Net spin moment per atom, degree of spin polarisation near the Fermi level and density of states near the Fermi level computed for crystals that contain gold

VASP was used to calculate net spin moment per atom, degree of spin polarisation near the Fermi level and density of states near the Fermi level at the PBE level for 9 crystals that contain gold, and the table reports the values obtained.

```
crystal      structure  net moment per atom (μB)  degree of spin polarisation (%)  DOS within 0.2 eV of the Fermi level (states/eV per atom)
Cd3CoAgAu3        P4mm                       0.2                               48                                                      0.557
InCoAu2Sn         P3m1                       0.3                               55                                                      0.889
InCoAu2Bi         P3m1                       0.4                               52                                                      0.877
ZrMnInAu          P4mm                       0.7                               46                                                      0.772
FeNi4Au2          R-3m                       0.7                               75                                                      1.417
PrAuPb        P6_3/mmc                       0.8                               76                                                      2.381
Fe2Co2Au3Pt       P4mm                       1.2                               52                                                      0.604
Fe2Co3Au3        P-4m2                       1.4                               65                                                      0.833
Mn4Zn3Au        P4/mmm                       1.7                               33                                                      0.618
```

Net spin moment per atom ranges from 0.2 μB for Cd3CoAgAu3 to 1.7 μB for Mn4Zn3Au. The values of density of states near the Fermi level and net spin moment per atom in the table are not related in a clear way.